### Values of formation energy, density and volume per atom calculated for crystals that contain silicon

Calculations with PBE, carried out in VASP 6.6.1, provided the formation energy, density and volume per atom of the 10 crystals that contain silicon given in the table. The mean atomic mass depends only on the chemical formula and is therefore not a result of the calculations.

```
crystal,structure,formation energy (eV/atom),density (g/cm³),volume per atom (Å³),mean atomic mass (u)
TiVSi2,P2_1/m,-0.5759,4.6,14.05,38.74
SiGe7,Pmm2,0.0091,4.8,23.34,67.06
Pd4SiGe,Pmmn,-0.4436,9.8,14.91,87.73
CoPt2Si6,Immm,-0.4626,7.6,15.06,68.62
W2MoSiGe5,C2,0.0239,10.4,15.14,94.98
Ti4PdPt3Si8,Pm,-0.4886,7.3,15.80,69.24
Zr2TiVSi4,Pmm2,-0.4336,5.1,15.95,49.20
YAlCo3Si,P6_3/mmc,-0.5500,6.3,14.14,53.46
CoPdSi2,Pmc2_1,-0.5489,6.9,13.28,55.38
TaNiIr2Si4,Pm,-0.3028,10.7,14.27,92.05
```

The volume per atom ranges from 13.28 Å³ for CoPdSi2 to 23.34 Å³ for SiGe7. In general, a larger volume per atom is accompanied by a higher formation energy.

One deviation from the trend is found when Ti4PdPt3Si8 is compared with TaNiIr2Si4: with a larger volume per atom (15.80 Å³ against 14.27 Å³), Ti4PdPt3Si8 nevertheless has a formation energy that is lower (−0.4886 eV/atom against −0.3028 eV/atom). The tendency is also not followed by Zr2TiVSi4 and W2MoSiGe5. A larger volume per atom is computed for Zr2TiVSi4 (15.95 Å³) than for W2MoSiGe5 (15.14 Å³), whereas the formation energy of Zr2TiVSi4, −0.4336 eV/atom, is lower than that of W2MoSiGe5, 0.0239 eV/atom. A mean volume per atom of 17.80 Å³ is obtained for the 3 crystals that contain germanium, compared with 14.65 Å³ for the rest.

Calculations of this kind do not show whether all of these crystals can be made, and some of them exist only on paper.